## Computed change in volume per atom and distance to the site's neighbours in point defects in crystals that contain antimony

The table lists 15 point defects in crystals that contain antimony with their change in volume per atom and distance to the site's neighbours, all calculated with PET-OMat-S in UPET.

| crystal | crystal structure | defect | change in volume (%) | mean distance to neighbours (Å) |
|---|---|---|---|---|
| TiSb2 | I4/mcm | Mo-doped, cell of 24 atoms | -0.61 | 2.9123 |
| HfTi2Pt4Sb4 | I-42m | Nb-doped, cell of 44 atoms | 0.32 | 2.6820 |
| In5Sb2P3 | Imm2 | As-doped, cell of 30 atoms | 0.78 | 2.6852 |
| Ga6Sb5As | Pmm2 | Zn-doped, cell of 24 atoms | -0.55 | 2.6417 |
| Ga7Sb6As | R3m | Sn-doped, cell of 42 atoms | -0.04 | 2.6377 |
| AuSbTe2 | R3m | Ni-doped, cell of 28 atoms | -1.25 | 2.5927 |
| Al4InSb5 | R3m | Ge-doped, cell of 30 atoms | -1.49 | 2.5471 |
| Al3GaSb2As2 | Fmm2 | Ge-doped, cell of 32 atoms | 0.26 | 2.6186 |
| GaSb | wurtzite | 12.5% Ge | 1.35 | 2.7415 |
| La3SbO3 | C2/m | 16.7% Ge | -0.33 | 3.8067 |
| GaIn5SbP5 | P3m1 | Si-doped, cell of 48 atoms | -0.03 | 2.3938 |
| GaIn2Sb2As | Imm2 | 25% Cd | -1.32 | 2.7939 |
| Al5SbAs4 | R3m | Si-doped, cell of 40 atoms | -0.25 | 2.5114 |
| AlInSbAs | R3m | Ge-doped, cell of 28 atoms | -0.44 | 2.5728 |
| In2SbP | R3m | 14.3% C | -3.45 | 2.2731 |

The distance to the site's neighbours ranges from 2.2731 Å for In2SbP with 14.3% C up to 3.8067 Å for La3SbO3 with 16.7% Ge. There is no clear connection here between the change in volume per atom and the distance to the site's neighbours. The 3 crystals that contain phosphorus have a mean distance to the site's neighbours of 2.4507 Å, the others one of 2.7549 Å.